What follows are calculated maximum zone-centre phonon frequency without LO shift, elastic constant C12 and elastic constant C13 for 15 crystals of three elements. I did the calculations in SevenNet 0.13.0 at the SevenNet-l3i5 level.

<table>
<tr><th>crystal</th><th>structure</th><th>max. phonon at Γ, no LO shift (cm⁻¹)</th><th>C12 (GPa)</th><th>C13 (GPa)</th></tr>
<tr><td>Ni2AgSn2</td><td>P3m1</td><td>216.64</td><td>91.0</td><td>71</td></tr>
<tr><td>Al2TeC</td><td>R3m</td><td>623.04</td><td>59.5</td><td>24</td></tr>
<tr><td>TiMoC</td><td>R3m</td><td>585.21</td><td>133.6</td><td>150</td></tr>
<tr><td>CoCu2Pt</td><td>R3m</td><td>289.48</td><td>149.1</td><td>98</td></tr>
<tr><td>Zn2PCl</td><td>P-6m2</td><td>246.00</td><td>53.1</td><td>41</td></tr>
<tr><td>AlNi2Se2</td><td>I4/mmm</td><td>223.75</td><td>47.3</td><td>47</td></tr>
<tr><td>Ti2MnRu</td><td>P4/mmm</td><td>283.64</td><td>141.7</td><td>147</td></tr>
<tr><td>LaFe3Si2</td><td>P6/mmm</td><td>378.06</td><td>124.7</td><td>109</td></tr>
<tr><td>Co3PdSi4</td><td>R3</td><td>382.82</td><td>175.6</td><td>180</td></tr>
<tr><td>TiCrN2</td><td>P4/mmm</td><td>444.88</td><td>170.6</td><td>138</td></tr>
<tr><td>CoMoSi4</td><td>P4/mmm</td><td>413.54</td><td>169.9</td><td>165</td></tr>
<tr><td>LiBiO2</td><td>P6_3/mmc</td><td>814.06</td><td>55.1</td><td>55</td></tr>
<tr><td>Ba2CuTe3</td><td>P-6</td><td>199.17</td><td>39.0</td><td>17</td></tr>
<tr><td>Sr2Cd5Ag5</td><td>P-6m2</td><td>179.39</td><td>39.1</td><td>41</td></tr>
<tr><td>Sc2ZnAl</td><td>P4/mmm</td><td>259.26</td><td>61.1</td><td>78</td></tr>
</table>

As far as I can see, elastic constant C12 and elastic constant C13 tend to rise together here. An exception I noticed is Al2TeC: its elastic constant C12 of 59.5 GPa is above the 47.3 GPa of AlNi2Se2, but its elastic constant C13, 24 GPa, is lower than the 47 GPa I get for AlNi2Se2. I averaged the elastic constant C13 separately: 151 GPa for the 3 crystals that contain silicon, and 76 GPa for the rest. Co3PdSi4 comes out on top in elastic constant C13 at 180 GPa, while Ba2CuTe3 sits at the bottom with 17 GPa.